**Computed density of states near the Fermi level and Fermi velocity for crystals of four elements**

Calculated with SCAN in VASP, the density of states near the Fermi level and Fermi velocity of 11 crystals of four elements are collected in the table below. The crystal structures had been relaxed with rev-vdW-DF2 before these calculations.

| crystal | DOS within 0.2 eV of the Fermi level (states/eV per atom) | mean Fermi velocity (×10⁵ m/s) |
|---|---|---|
| SnPbPF (Amm2) | 0.2 | 4.88 |
| GeSnPbC (R3m) | 0.2 | 5.16 |
| SnPbAsF (Amm2) | 0.3 | 5.38 |
| SnPbSbCl (Amm2) | 0.3 | 6.87 |
| AlInPI (P4mm) | 0.3 | 5.88 |
| SnGeSiC (R3m) | 0.3 | 8.60 |
| SiSnPbC (R3m) | 0.4 | 8.33 |
| SnPbSbH (Amm2) | 0.4 | 10.71 |
| GaInPI (P4mm) | 0.4 | 6.66 |
| TiSiSnC (R3m) | 0.5 | 2.90 |
| InFePI (P4mm) | 0.6 | 4.28 |

Among these crystals, SnPbSbH has the highest Fermi velocity, at 10.71 ×10⁵ m/s, while TiSiSnC has the lowest, at 2.90 ×10⁵ m/s. In this table, the density of states near the Fermi level and the Fermi velocity show no clear relation.